Using VASP at the LAK level, we calculated the minimum direct gaps of 14 crystals of space group C2. The results are tabulated below. The crystal structures were relaxed beforehand with PBEsol. The mean atomic mass in the table is not a calculated result but follows directly from the chemical formula.

| crystal | mean atomic mass (u) | minimum direct gap (eV) |
|---|---|---|
| TiSi2O6 | 22.23 | 5.017 |
| HfSiO4 | 45.10 | 4.868 |
| Si4GeSnO12 | 27.54 | 4.630 |
| Li6HS2Cl | 14.22 | 4.567 |
| ScInSi2O7 | 29.81 | 4.437 |
| Li4YNbO6 | 25.46 | 4.150 |
| BaLaBiCl8 | 69.89 | 3.929 |
| SnSiO4 | 35.13 | 3.639 |
| Li4YVO6 | 21.97 | 2.326 |
| BaLaBiI8 | 136.40 | 1.695 |
| AlCuAs2P2 | 50.39 | 1.564 |
| AlIn4As3P2 | 77.30 | 1.448 |
| Tl3Cu5O4 | 82.91 | 1.137 |
| W3Si5Ge | 84.95 | 0.795 |

In terms of minimum direct gap, the extremes are TiSi2O6 (5.017 eV) and W3Si5Ge (0.795 eV). The minimum direct gap and the mean atomic mass broadly move in opposite directions: crystals with a larger minimum direct gap mostly show a lower mean atomic mass. The tendency does not hold for HfSiO4 and Li4YVO6. The minimum direct gap is 4.868 eV for HfSiO4 and 2.326 eV for Li4YVO6, while the mean atomic mass is 45.10 u and 21.97 u respectively, so the mean atomic mass of HfSiO4 is higher. For the 8 entries that contain oxygen, the mean minimum direct gap comes to 3.776 eV. For all other entries it is 2.333 eV.